### Calculated minimum direct gap and effective hole mass of crystals that contain germanium

Calculations with MS2, carried out in GPAW 26.7.0, provide the minimum direct gap and effective hole mass of the 9 crystals that contain germanium listed below. All crystal structures had been relaxed with r2SCAN before the present calculations were made. The mean atomic mass listed in the table is obtained from the formula and not from the calculations.

```
crystal,mean atomic mass (u),minimum direct gap (eV),hole mass (mₑ)
ZrGeO4 (I-4m2),38,3.70,4.74
Mg2GeSnO6 (Cc),34,2.63,4.57
Mg2TiGeO6 (Cc),27,4.19,3.87
TiSi2GeO8 (Imm2),25,2.29,1.46
Si2GeSnO8 (Imm2),31,3.15,1.36
Tl2GeSnCl6 (Pm),81,3.14,1.09
Ge7C5 (R3),47,0.92,0.30
SiGe (C2/c),50,1.04,0.19
MgCu2GeTe4 (I-42m),92,0.33,0.14
```

At 4.19 eV, the minimum direct gap of Mg2TiGeO6 is the largest in this set. That of MgCu2GeTe4, at 0.33 eV, is the smallest. A tendency is apparent: where the effective hole mass is larger, the minimum direct gap is usually larger as well. One exception is Mg2GeSnO6, compared with Si2GeSnO8. Although the effective hole mass of Mg2GeSnO6 is larger (4.57 mₑ against 1.36 mₑ), its minimum direct gap (2.63 eV) is smaller than that of Si2GeSnO8 (3.15 eV). For the 5 crystals in the table that contain oxygen, the mean minimum direct gap amounts to 3.19 eV. The remaining crystals average 1.36 eV.